Below are the lattice parameter a, band gap and density of 15 crystals of space group Pmm2. They come from PBEsol+D3(BJ) calculations in GPAW. Unlike the other columns, the mean atomic mass needs no calculation. The formula gives it. Whether every crystal here can be made is not settled by these calculations. Some are hypothetical.

| crystal | mean atomic mass (u) | a (Å) | band gap (eV) | density (g/cm³) |
|---|---|---|---|---|
| KGaTeO | 63.10 | 3.169 | 0.000 | 4.321 |
| KGaSO | 39.22 | 3.281 | 0.000 | 3.262 |
| K2Ga2TeSO2 | 51.16 | 3.292 | 0.000 | 3.829 |
| Ga6AsP5 | 54.01 | 3.872 | 1.330 | 4.379 |
| BaCaIN | 79.58 | 3.908 | 0.000 | 4.201 |
| ZnCdSeS | 72.21 | 3.956 | 0.984 | 5.283 |
| Al4SbAs2P | 51.31 | 4.029 | 0.561 | 3.696 |
| MgCdSeS | 61.94 | 4.127 | 1.674 | 4.199 |
| Ga2In2SbAs2P | 83.96 | 4.151 | 0.000 | 5.496 |
| AlInSbP | 73.63 | 4.162 | 0.378 | 4.688 |
| CdHgSeS | 106.01 | 4.188 | 0.000 | 6.773 |
| SrPbAsBr | 112.41 | 4.208 | 0.250 | 4.637 |
| Zn2Cd4Te5Se | 108.11 | 4.370 | 0.763 | 6.051 |
| Mg2Cd4Te5Se | 101.27 | 4.477 | 1.173 | 5.345 |
| BaCaAsI | 94.81 | 4.826 | 0.553 | 3.538 |

The largest lattice parameter a in the table belongs to BaCaAsI (4.826 Å). The smallest lattice parameter a belongs to KGaTeO (3.169 Å). The lattice parameter a largely follows the mean atomic mass. Crystals with a higher mean atomic mass mostly show a larger lattice parameter a. KGaTeO and Al4SbAs2P go against this trend. The mean atomic mass of KGaTeO is higher (63.10 u against 51.31 u). Yet its lattice parameter a is smaller: 3.169 Å against 4.029 Å. On average, the lattice parameter a is 3.247 Å for the 3 crystals that contain potassium. For the rest, it is 4.189 Å.